Calculated density of states near the Fermi level and work function for films that contain ruthenium

We calculated the density of states near the Fermi level and work function of 7 films that contain ruthenium with r2SCAN+rVV10, using VASP. The table shows the results. The calculations used crystal structures that had been relaxed beforehand with r2SCAN.

```
crystal        crystal structure    film  DOS within 0.2 eV of the Fermi level (states/eV per atom)  work function (eV)
NiRu(110)                 P4/mmm   9.0 Å                                                        1.4                4.93
Ru2P(111)           antifluorite  12.7 Å                                                        1.2                4.83
ZnRu2Ge(110)              P4/mmm   8.4 Å                                                        1.2                4.77
TiTaRu2(110)              P4/mmm   4.3 Å                                                        0.8                4.47
BaRu2As2(101)             I4/mmm  11.8 Å                                                        0.6                4.25
Al3Ru2(110)               I4/mmm   8.7 Å                                                        0.4                4.68
RuB2(100)                   Pmmn   5.7 Å                                                        0.3                5.12
```

The work function does not follow the density of states near the Fermi level in any clear way for these crystals. NiRu(110) has the highest density of states near the Fermi level in the table, 1.4 states/eV per atom, and RuB2(100) has the lowest, 0.3 states/eV per atom.